This table holds the calculated volume per atom and band gap on the k-point mesh of 10 crystals of space group P2_1/c that contain oxygen. The calculations were done in VASP at the PBE+U level. Zero stands for any gap under 0.1 eV.

```
crystal      volume per atom (Å³)  gap on the k-point mesh (eV)
Fe3P2O8                     12.11                           3.6
MgV2Ni2O8                   13.68                           3.1
Na2FeAgO3                   15.11                           1.9
Rb4Ni2O5                    19.56                           1.7
Mn2FeSbO6                   11.20                           1.4
Li6Cr2O7                     8.89                           1.1
K2Li4Mn2O5                  14.62                           1.1
Rb2Co2Ag4O5                 22.03                           0.8
Pr2MnRhO6                   12.55                           0.4
Gd2MgIrO6                   12.04                           0.0
```

There is no clear connection between the band gap on the k-point mesh and the volume per atom of these crystals. Looking at the band gap on the k-point mesh column, the values range from 0.0 eV for Gd2MgIrO6 up to 3.6 eV for Fe3P2O8.